### Computed band gaps for crystals of space group I-4m2

Calculations with PW91 in SIESTA yield the band gaps of the 11 crystals of space group I-4m2 in the table. The crystal structures had been relaxed beforehand with PBEsol. The mean atomic mass is not a result of the calculations but follows from the formula.

```
crystal     band gap (eV)  mean atomic mass (u)
In5SbAs2P2          0.000                    91
BaCoPtAs2           0.000                   108
BaCoNiAs2           0.000                    81
GeSb2Se4            0.000                    90
BaFeCoAs2           0.000                    80
Si3GeSn2            0.321                    66
B5SbAs2P2           0.401                    39
YSc2InN4            0.714                    44
LiCr4BiO8           1.295                    39
LuNbSi2O8           2.773                    38
LuTaSi2O8           3.479                    45
```

Crystals with a larger band gap tend to have a lower mean atomic mass. An exception is LuTaSi2O8: its band gap is larger than that of B5SbAs2P2 (3.479 eV against 0.401 eV), yet its mean atomic mass is higher (45 u against 39 u). The 3 crystals that contain oxygen have a mean band gap of 2.516 eV, the others one of 0.179 eV.